The table lists the bulk modulus, formation energy and mean nearest-neighbour distance of 8 crystals of three elements, calculated with PET-MAD-S 1.6+D3(BJ) in UPET.

```
crystal,bulk modulus (GPa),formation energy (eV/atom),mean nearest-neighbour distance (Å)
ScB7N8 (Cm),149.8,-1.245,1.472
Ru4Ge3C (R3),189.7,0.018,2.173
W2TeSe3 (P-6m2),44.5,-0.468,2.565
Sn4Se5S3 (P3m1),37.6,-0.489,2.639
HfPtGe (half-Heusler),163.3,-1.057,2.640
Ga7InSb8 (P3m1),50.0,-0.192,2.653
AsPTe3 (C2/m),36.4,0.081,2.770
BaSrBi (Imm2),25.5,-0.992,3.489
```

At the top of the range in mean nearest-neighbour distance stood BaSrBi with 3.489 Å, and at the bottom ScB7N8 with 1.472 Å. A larger mean nearest-neighbour distance tended to go with a lower bulk modulus. One exception was HfPtGe: its mean nearest-neighbour distance was larger than that of W2TeSe3 (2.640 Å against 2.565 Å), yet its bulk modulus was higher (163.3 GPa against 44.5 GPa). Ga7InSb8 and Sn4Se5S3 likewise departed from the tendency. With 2.653 Å, Ga7InSb8 had a larger mean nearest-neighbour distance than Sn4Se5S3, which had 2.639 Å, but the bulk modulus of Ga7InSb8 (50.0 GPa) was higher than that of Sn4Se5S3 (37.6 GPa). With almost equal mean nearest-neighbour distance (2.640 Å for HfPtGe, 2.653 Å for Ga7InSb8), the two differed clearly in bulk modulus, at 163.3 GPa and 50.0 GPa.